Films with (110) faces that contain oxygen: calculated ionisation energy and surface energy

We calculate the ionisation energy and surface energy of 7 films with (110) faces that contain oxygen with PBEsol, using VASP, and collect the results in the table below.

| crystal | crystal structure | film | ionisation energy (eV) | surface energy (J/m²) |
|---|---|---|---|---|
| SiGeO4(110) | C222_1 | 5.0 Å | 8.49 | 0.61 |
| SnSiO4(110) | C222_1 | 10.2 Å | 8.38 | 0.46 |
| Mg2As2O7(110) | C2/m | 10.2 Å | 7.67 | 0.57 |
| TiRuO4(110) | I4_1md | 4.6 Å | 6.18 | 1.35 |
| TiO2(110) | I4_1/amd | 12.0 Å | 6.81 | 1.25 |
| Ba2MgSO6(110) | Fm-3m | 11.0 Å | 5.06 | 1.06 |
| BaO2(110) | I4/mmm | 8.0 Å | 3.22 | 0.44 |

This set of crystals shows no clear link between surface energy and ionisation energy. The surface energy is highest for TiRuO4(110), at 1.35 J/m², and lowest for BaO2(110), at 0.44 J/m².